This table gathers calculated lattice parameter c, volume per atom and maximum zone-centre phonon frequency without LO shift for 7 crystals of space group P422. The calculations were done in MACE 0.3.16 with MACE-MPA-0.

```
crystal    c (Å)  volume per atom (Å³)  max. phonon at Γ, no LO shift (cm⁻¹)
ZrWTe8      6.84                30.210                                   176
TaNbTe8     6.67                29.667                                   189
ZrHfTi2S8   6.01                19.679                                   332
HfWS8       6.31                19.571                                   300
TaNbS8      6.18                19.155                                   276
HfTi2MoO8   4.93                10.609                                   677
HfTi2VO8    4.87                10.052                                   684
```

The highest maximum zone-centre phonon frequency without LO shift belongs to HfTi2VO8 (684 cm⁻¹). The lowest maximum zone-centre phonon frequency without LO shift belongs to ZrWTe8 (176 cm⁻¹). Crystals with a larger lattice parameter c mostly have a lower maximum zone-centre phonon frequency without LO shift. Not every pair fits. HfWS8 has a lattice parameter c of 6.31 Å and TaNbS8 one of 6.18 Å, so the lattice parameter c of HfWS8 is larger, but the maximum zone-centre phonon frequency without LO shift of HfWS8 is higher: 300 cm⁻¹, compared with 276 cm⁻¹ for TaNbS8. The mean maximum zone-centre phonon frequency without LO shift is 564 cm⁻¹ for the 3 crystals that contain titanium and 235 cm⁻¹ for those that do not.

Calculations of this kind do not show whether all of these crystals can actually be made, and some of them exist only on paper.